This table gathers calculated values of mean nearest-neighbour distance and density for 11 crystals that contain indium. The calculations used AM05 and were run in Quantum ESPRESSO 7.5.

| crystal | mean nearest-neighbour distance (Å) | density (g/cm³) |
|---|---|---|
| YInN2 (P4/mmm) | 2.39 | 7.086 |
| GaInN2 (P-4m2) | 2.02 | 6.626 |
| AlInO3 (I4/mcm) | 1.94 | 6.331 |
| Ti3InC (Pm-3m) | 2.27 | 6.068 |
| MgIn2O4 (spinel) | 2.08 | 5.876 |
| LiInO (P4/mmm) | 2.16 | 5.707 |
| AlGaIn2Se6 (P-6m2) | 2.57 | 5.430 |
| In2CdSe4 (I-4) | 2.61 | 5.382 |
| In4As3P (P-4m2) | 2.61 | 5.365 |
| Sc3InC (Pm-3m) | 2.44 | 4.749 |
| InP (zinc blende) | 2.55 | 4.724 |

The density and the mean nearest-neighbour distance broadly move in opposite directions: where the density is higher, the mean nearest-neighbour distance is mostly smaller. An exception appears for YInN2 and MgIn2O4, where YInN2 has the higher density (7.086 g/cm³ against 5.876 g/cm³) but a larger mean nearest-neighbour distance (2.39 Å against 2.08 Å).